Crystals of space group R3m that contain tin and their density, formation energy, volume per atom and density of states near the Fermi level

Below, the table shows the density, formation energy, volume per atom and density of states near the Fermi level of 10 crystals of space group R3m that contain tin, as we calculate them with optB88-vdW in CP2K.

```
crystal     density (g/cm³)  formation energy (eV/atom)  volume per atom (Å³)  DOS within 0.2 eV of the Fermi level (states/eV per atom)
Sc2GeSnTe5             5.35                       -0.77                 31.67                                                      0.208
Ga3Pt2Sn               9.91                       -0.46                 20.06                                                      0.380
Si3Sn2C5               4.55                        0.71                 13.93                                                      0.148
Zn2Sn2C3               6.30                        0.95                 15.22                                                      0.151
Si3GeSn2C4             4.83                        0.30                 15.22                                                      0.178
HgSnTeSe               7.47                       -0.20                 29.22                                                      0.417
Hg3Pt2Sn              13.10                       -0.01                 23.46                                                      0.468
In3Pt2Sn              10.12                       -0.41                 23.33                                                      0.405
In2GeSnTe5             6.00                       -0.24                 32.55                                                      0.305
Cd3Pt2Sn              10.26                       -0.26                 22.83                                                      0.470
```

Crystals with a higher density of states near the Fermi level tend to have a higher density as well. Sc2GeSnTe5 does not follow this trend. Its density of states near the Fermi level is higher than that of Zn2Sn2C3 (0.208 states/eV per atom against 0.151 states/eV per atom), but its density is lower (5.35 g/cm³ against 6.30 g/cm³). The density ranges from 4.55 g/cm³ for Si3Sn2C5 up to 13.10 g/cm³ for Hg3Pt2Sn.